**Films that contain manganese, calculated work function and maximum atomic spin moment**

The table holds work function and maximum atomic spin moment for 12 films that contain manganese. The values come from PW91 calculations run in SIESTA. Relaxation of the structures was done first, with PBEsol.

```
crystal         crystal structure                     film  work function (eV)  max. spin moment of an atom (μB)
MnO(001)                        –  11 Å, Mn at the surface                 2.8                             4.537
MnRh2Ge(110)              Heusler                    8.5 Å                 4.5                             4.198
Mn3Fe2O5(001)                   –  11 Å, Fe at the surface                 3.3                             4.163
MnPt3(111)             Cu3Au type                    8.9 Å                 5.2                             4.059
MnRh(110)               CsCl type                   16.9 Å                 4.3                             3.950
MnNi3(111)             Cu3Au type                    4.0 Å                 4.5                             3.781
MnPdTe2(11-20)              P-3m1                    4.1 Å                 4.6                             3.770
Mn2CoNi(110)               P4/mmm                    6.1 Å                 4.4                             3.595
TiMnCo2(110)                    –   8 Å, Mn at the surface                 4.2                             3.576
MnCoNi2B2(110)               Fmm2                    7.2 Å                 4.2                             3.468
KMnCoAs2(100)               I-4m2                    7.6 Å                 3.6                             3.415
Mn3Sn(0001)              P6_3/mmc                    8.5 Å                 4.2                             2.975
```

- Sorting by maximum atomic spin moment gives no recognisable order in work function.
- Work function ranges from 2.8 eV for MnO(001) to 5.2 eV for MnPt3(111).
- MnRh2Ge(110) (maximum atomic spin moment 4.198 μB) and Mn3Fe2O5(001) (maximum atomic spin moment 4.163 μB) are close in maximum atomic spin moment but differ clearly in work function, 4.5 eV against 3.3 eV.